### Crystals of space group I-4m2 that contain nitrogen: band gap and lattice parameter a

The values of band gap and lattice parameter a in this table are calculated, not measured. They come from AM05 runs in SIESTA for 13 crystals of space group I-4m2 that contain nitrogen. The mean atomic mass is given for reference. It follows from the formula alone.

| crystal | band gap (eV) | a (Å) | mean atomic mass (u) |
|---|---|---|---|
| Sc2InN3 | 1.97 | 3.49 | 41 |
| Ga5AsN4 | 0.00 | 3.36 | 48 |
| Ti4CN | 0.00 | 4.16 | 36 |
| Al2InN3 | 1.84 | 3.25 | 35 |
| Mg4PNCl2 | 1.49 | 4.98 | 27 |
| Ga2InN3 | 0.74 | 3.30 | 49 |
| Mg4AsNCl2 | 1.14 | 5.03 | 32 |
| Mg4SbNCl2 | 0.49 | 5.17 | 38 |
| Hf2Ti2CN | 0.00 | 4.33 | 80 |
| Al2In3N5 | 0.59 | 3.37 | 47 |
| Sc2AlInN4 | 1.38 | 4.49 | 36 |
| W4SN | 0.00 | 4.55 | 130 |
| Hf4CN | 0.00 | 4.48 | 123 |

Where the mean atomic mass is higher, the band gap is mostly smaller. Ga2InN3 and Ti4CN do not fit the tendency. The mean atomic mass is 49 u for Ga2InN3 and 36 u for Ti4CN. The band gap is 0.74 eV for Ga2InN3 and 0.00 eV for Ti4CN, so the band gap of Ga2InN3 is larger.

As a rule, AM05 underestimates band gaps compared with measurement.